Using PBEsol in VASP, we calculated the density, formation energy and mean nearest-neighbour distance of 9 crystals that contain antimony, and the results are listed below. Unlike the other columns, the mean atomic mass comes straight from the formula rather than from the calculations.

| crystal | density (g/cm³) | formation energy (eV/atom) | mean nearest-neighbour distance (Å) | mean atomic mass (u) |
|---|---|---|---|---|
| Mg4ZnSb (R-3m) | 3.31 | -0.15 | 2.7394 | 47.4 |
| Al7BSb4As4 (Pm) | 4.13 | -0.07 | 2.4426 | 61.7 |
| Al3GaSb2As2 (P3m1) | 4.34 | -0.20 | 2.5208 | 68.0 |
| NbSbO5 (Cmc2_1) | 4.93 | -2.00 | 1.9481 | 42.1 |
| Ga2In2BiSbP2 (P3m1) | 5.74 | 0.01 | 2.5657 | 95.2 |
| Sr2GaSbO6 (P4/mcc) | 6.23 | -2.32 | 2.0990 | 46.3 |
| Sn2Pb4Sb2O13 (Imm2) | 8.44 | -1.55 | 2.0795 | 72.3 |
| Au2Sb (P4/nmm) | 14.15 | 0.01 | 2.8174 | 171.9 |
| Sc2GaPt8Sb (R3m) | 14.68 | -0.59 | 2.6960 | 153.5 |

On the whole, formation energy and mean nearest-neighbour distance go together here: where the formation energy is higher, the mean nearest-neighbour distance is usually larger too. Exceptions exist. For Al7BSb4As4, the formation energy is -0.07 eV/atom and the mean nearest-neighbour distance 2.4426 Å, for Sc2GaPt8Sb they are -0.59 eV/atom and 2.6960 Å, so the formation energy of Al7BSb4As4 is higher while its mean nearest-neighbour distance is smaller. Likewise, the formation energy of Ga2In2BiSbP2 (0.01 eV/atom) is higher than that of Mg4ZnSb (-0.15 eV/atom), yet the mean nearest-neighbour distance of Ga2In2BiSbP2 is smaller, at 2.5657 Å against 2.7394 Å. On average, the formation energy is -1.96 eV/atom for the 3 crystals that contain oxygen, and -0.17 eV/atom for the others.